**The volume per atom, density, Fermi velocity and density of states near the Fermi level of crystals of space group R-3m**

This table lists the volume per atom, density, Fermi velocity and density of states near the Fermi level of 10 crystals of space group R-3m. All values were calculated with PBEsol in VASP.

| crystal | volume per atom (Å³) | density (g/cm³) | mean Fermi velocity (×10⁵ m/s) | DOS within 0.2 eV of the Fermi level (states/eV per atom) |
|---|---|---|---|---|
| TaHgS2 | 20.677 | 8.95 | 5.54 | 0.4 |
| Sc2AsS | 18.504 | 4.42 | 6.21 | 0.4 |
| Ta2CS | 13.501 | 12.48 | 5.66 | 0.3 |
| MgCu3 | 13.162 | 6.78 | 9.89 | 0.3 |
| RuSi | 12.908 | 8.31 | 6.31 | 0.5 |
| Fe3Pd | 12.445 | 9.14 | 2.85 | 1.0 |
| InAuN2 | 12.439 | 11.34 | 5.10 | 0.6 |
| Hf2NO | 11.365 | 14.14 | 7.21 | 0.4 |
| MnAgO2 | 11.206 | 7.22 | 2.67 | 0.5 |
| CoNi3 | 10.354 | 9.42 | 2.91 | 1.2 |

- Now compare volume per atom and density of states near the Fermi level. Crystals with a larger volume per atom mostly have a lower density of states near the Fermi level. This is a tendency, not a strict rule.
- Here is a case that breaks the rule. TaHgS2 has a volume per atom of 20.677 Å³, MgCu3 one of 13.162 Å³. So the volume per atom is larger for TaHgS2. Its density of states near the Fermi level is 0.4 states/eV per atom, though, and that is higher than 0.3 states/eV per atom for MgCu3.
- A further case is RuSi versus Hf2NO. RuSi has the larger volume per atom, 12.908 Å³ compared with 11.365 Å³. Even so, its density of states near the Fermi level is higher. It comes to 0.5 states/eV per atom, while Hf2NO has 0.4 states/eV per atom.